Unnamed-code calculations with PBE gave the volume per atom and density of the 11 crystals that contain titanium set out in the table. No calculation was needed for the mean atomic mass, which is fixed by the formula.

```
crystal     structure  mean atomic mass (u)  volume per atom (Å³)  density (g/cm³)
TiTl2        fluorite                 152.2                  26.2              9.7
Hf3TiN3        P6/mmm                  89.3                  22.9              6.5
Ti2Tl          P6/mmm                 100.0                  19.0              8.7
Ti3Si2          Pm-3m                  40.0                  18.8              3.5
Ti3Se      Cu3Au type                  55.6                  15.9              5.8
Ti4H           P6/mmm                  38.5                  15.4              4.1
TiSi           P4/mmm                  38.0                  14.5              4.3
Ti2C5           P-6m2                  22.3                  12.9              2.9
TiCo2          P6/mmm                  55.2                  12.5              7.3
Ti3H2           P-62m                  29.1                  11.0              4.4
ZrTiAl2O7          P1                  27.7                  10.4              4.4
```

Of the crystals listed, TiTl2 has the largest volume per atom, at 26.2 Å³, whilst ZrTiAl2O7 has the smallest, at 10.4 Å³. Mean atomic mass and volume per atom broadly go together here: a higher mean atomic mass usually comes with a larger volume per atom. TiCo2 goes against this: its mean atomic mass is higher than that of Ti4H (55.2 u against 38.5 u), yet its volume per atom is smaller (12.5 Å³ against 15.4 Å³).